The table below lists effective hole mass, mean nearest-neighbour distance and effective electron mass for 14 crystals of four elements. All values were calculated with PBEsol in VASP 6.6.1.

```
crystal	hole mass (mₑ)	mean nearest-neighbour distance (Å)	electron mass (mₑ)
SrY2B2O7 (R32)	3.69	1.640	0.57
RbKPtCl6 (F-43m)	2.46	2.573	0.66
Li4YSbO6 (C2)	1.68	2.043	0.57
Lu2ScTaO7 (Ama2)	1.68	2.039	1.14
ZrSnPb2O6 (Pmm2)	0.63	2.129	0.34
YSc4In3N8 (Pm)	0.59	2.258	0.39
Mg2GeS2O2 (Cm)	0.58	2.011	0.29
YSc2In2N5 (Cm)	0.52	2.262	0.45
LiGaTeS (R3m)	0.31	2.355	0.27
Al3Ga2P4N (Cm)	0.31	2.186	0.46
Mg2Zn3CdTe6 (P3m1)	0.30	2.683	0.10
CsKPb2Br6 (Amm2)	0.26	3.084	0.25
Zn2AlCuTe4 (I-42m)	0.24	2.583	0.09
MgPb4SeS4 (Cm)	0.19	2.789	0.22
```

The mean nearest-neighbour distance ranges from 1.640 Å for SrY2B2O7 to 3.084 Å for CsKPb2Br6. Crystals with a larger mean nearest-neighbour distance mostly have a smaller effective hole mass. Compare RbKPtCl6 and Mg2GeS2O2. Mean nearest-neighbour distance: 2.573 Å and 2.011 Å. Effective hole mass: 2.46 mₑ and 0.58 mₑ. So RbKPtCl6 has the larger mean nearest-neighbour distance but the larger effective hole mass. Compare RbKPtCl6 and Zn2AlCuTe4. Mean nearest-neighbour distance: 2.573 Å and 2.583 Å, almost equal. Effective hole mass: 2.46 mₑ and 0.24 mₑ, clearly apart.